Bulk modulus, shear modulus and elastic constant C11 of elemental crystals

I used SIESTA 5.4.2 with BLYP to calculate the bulk modulus, shear modulus and elastic constant C11 of 7 elemental crystals, and the table lists the results.

| crystal | structure | bulk modulus (GPa) | shear modulus (GPa) | C11 (GPa) |
|---|---|---|---|---|
| Na | bcc | 9.0 | 4 | 11.3 |
| Mg | hcp | 32.1 | 18 | 53.6 |
| Ti | fcc | 108.0 | 33 | 128.4 |
| Cu | hcp | 123.0 | 39 | 176.8 |
| Fe | bcc | 171.1 | 39 | 207.7 |
| Ru | fcc | 263.8 | 153 | 401.9 |
| C | diamond | 390.4 | 487 | 991.0 |

Among these crystals, the bulk modulus reaches its maximum of 390.4 GPa for C and its minimum of 9.0 GPa for Na. Sorted by elastic constant C11, the crystals stand in exactly the same order as sorted by bulk modulus.